### Band gaps across crystals that contain zinc

Logged here are 13 crystals that contain zinc with their band gaps, computed at the TPSS level using VASP 6.6.1. The crystal structures had been relaxed beforehand with r2SCAN. The mean atomic mass is not a calculated result. It follows directly from the formula.

| crystal | band gap (eV) | mean atomic mass (u) |
|---|---|---|
| MgZnO2 (P4mm) | 1.97 | 30 |
| ZnSe (wurtzite) | 1.55 | 72 |
| Mg3Zn2CdTe6 (P31m) | 1.52 | 90 |
| MgZnCd2Se4 (Cm) | 1.25 | 79 |
| ZnIn2Se4 (I-4) | 1.18 | 87 |
| ZnCd3Se2S2 (Pmm2) | 1.03 | 78 |
| Mg2Zn3CdO6 (Pmmm) | 0.96 | 38 |
| ZnSn3S4 (P3m1) | 0.86 | 69 |
| ZnCu2PbS4 (Ama2) | 0.00 | 66 |
| BaZnGeSb2 (P-6m2) | 0.00 | 104 |
| ZrZnSi (P-62m) | 0.00 | 62 |
| Hf4ZnPt (C2/m) | 0.00 | 162 |
| Zn3Sb2 (Pn-3m) | 0.00 | 88 |

Of the crystals listed, 4 contain magnesium. Their mean band gap is 1.43 eV, whilst the others come to 0.51 eV. Sorting by band gap does not bring the mean atomic mass into any recognisable order here.